For 20 crystals of space group P-3m1, the table reports the longitudinal speed of sound and Debye temperature. These are calculated values: SevenNet 0.13.0 was used with SevenNet-0 throughout.

```json
[
  {"crystal": "Ti5NbN6", "longitudinal speed of sound (km/s)": 8.715, "elastic Debye temperature (K)": 712},
  {"crystal": "Ba2SrTi3O9", "longitudinal speed of sound (km/s)": 7.223, "elastic Debye temperature (K)": 590},
  {"crystal": "SnSiO4", "longitudinal speed of sound (km/s)": 7.171, "elastic Debye temperature (K)": 376},
  {"crystal": "Mg3SeO2", "longitudinal speed of sound (km/s)": 6.809, "elastic Debye temperature (K)": 519},
  {"crystal": "ScAlCu2O4", "longitudinal speed of sound (km/s)": 6.620, "elastic Debye temperature (K)": 481},
  {"crystal": "CoNiP2", "longitudinal speed of sound (km/s)": 6.482, "elastic Debye temperature (K)": 362},
  {"crystal": "TaNbC2", "longitudinal speed of sound (km/s)": 6.344, "elastic Debye temperature (K)": 507},
  {"crystal": "GaMo4P2C", "longitudinal speed of sound (km/s)": 6.316, "elastic Debye temperature (K)": 361},
  {"crystal": "CrW2MoN4", "longitudinal speed of sound (km/s)": 6.311, "elastic Debye temperature (K)": 376},
  {"crystal": "Ba3Ti2TaO9", "longitudinal speed of sound (km/s)": 6.085, "elastic Debye temperature (K)": 474},
  {"crystal": "Ba3TiTa2O9", "longitudinal speed of sound (km/s)": 5.826, "elastic Debye temperature (K)": 444},
  {"crystal": "Ti4W2CN", "longitudinal speed of sound (km/s)": 5.787, "elastic Debye temperature (K)": 376},
  {"crystal": "Al3CoRh2", "longitudinal speed of sound (km/s)": 5.646, "elastic Debye temperature (K)": 332},
  {"crystal": "MgMn2F6", "longitudinal speed of sound (km/s)": 5.569, "elastic Debye temperature (K)": 344},
  {"crystal": "NiRu2", "longitudinal speed of sound (km/s)": 5.510, "elastic Debye temperature (K)": 257},
  {"crystal": "Ba3V2CdO9", "longitudinal speed of sound (km/s)": 5.363, "elastic Debye temperature (K)": 379},
  {"crystal": "Fe2Ni9Pt", "longitudinal speed of sound (km/s)": 5.325, "elastic Debye temperature (K)": 361},
  {"crystal": "CaCu2Se2", "longitudinal speed of sound (km/s)": 3.789, "elastic Debye temperature (K)": 193},
  {"crystal": "Cd2SnSe3", "longitudinal speed of sound (km/s)": 3.672, "elastic Debye temperature (K)": 211},
  {"crystal": "ScGaAu2Se4", "longitudinal speed of sound (km/s)": 3.202, "elastic Debye temperature (K)": 146}
]
```

Crystals with a higher Debye temperature mostly have a higher longitudinal speed of sound as well, though not in every case. Ba3V2CdO9 and GaMo4P2C go against this tendency. The Debye temperature of Ba3V2CdO9 (379 K) is higher than that of GaMo4P2C (361 K), yet its longitudinal speed of sound (5.363 km/s) is lower than the longitudinal speed of sound of GaMo4P2C (6.316 km/s). Ti5NbN6 has the highest Debye temperature in this set, 712 K, while ScGaAu2Se4 has the lowest, 146 K.